### Calculated maximum zone-centre phonon frequency without LO shift, mean nearest-neighbour distance, density of states at the Fermi level and density for crystals of two elements

Below are the maximum zone-centre phonon frequency without LO shift, mean nearest-neighbour distance, density of states at the Fermi level and density of 8 crystals of two elements. Each value was computed with r2SCAN+SOC in the unnamed plane-wave code.

| crystal | structure | max. phonon at Γ, no LO shift (cm⁻¹) | mean nearest-neighbour distance (Å) | DOS at the Fermi level (states/eV per atom) | density (g/cm³) |
|---|---|---|---|---|---|
| ScP | rock salt | 300.87 | 2.6592 | 0.107 | 3.4 |
| ScAs | rock salt | 234.23 | 2.7372 | 0.107 | 4.9 |
| MgZn2 | cubic Laves | 277.03 | 2.7202 | 0.213 | 5.3 |
| ScSb | rock salt | 209.23 | 2.9407 | 0.139 | 5.4 |
| ZrZn2 | cubic Laves | 267.78 | 2.7451 | 1.530 | 7.5 |
| ScBi | rock salt | 187.56 | 3.0002 | 0.186 | 7.8 |
| ZrTa | Cmmm | 126.10 | 2.9401 | 1.532 | 11.3 |
| TaZn2 | cubic Laves | 338.29 | 2.6315 | 0.385 | 11.9 |

As a rule, a larger mean nearest-neighbour distance goes with a lower maximum zone-centre phonon frequency without LO shift, though not in every case. The tendency does not hold for ScSb and ZrTa. The mean nearest-neighbour distance of ScSb, 2.9407 Å, is larger than that of ZrTa, 2.9401 Å, but its maximum zone-centre phonon frequency without LO shift, 209.23 cm⁻¹, is higher than the 126.10 cm⁻¹ of ZrTa.

The mean maximum zone-centre phonon frequency without LO shift is 294.37 cm⁻¹ for the 3 crystals that contain zinc and 211.60 cm⁻¹ for all others. The maximum zone-centre phonon frequency without LO shift decreases at each step of the series ScP 300.87 cm⁻¹, ScAs 234.23 cm⁻¹, ScSb 209.23 cm⁻¹, ScBi 187.56 cm⁻¹, in which only one element changes, moving down a group of the periodic table.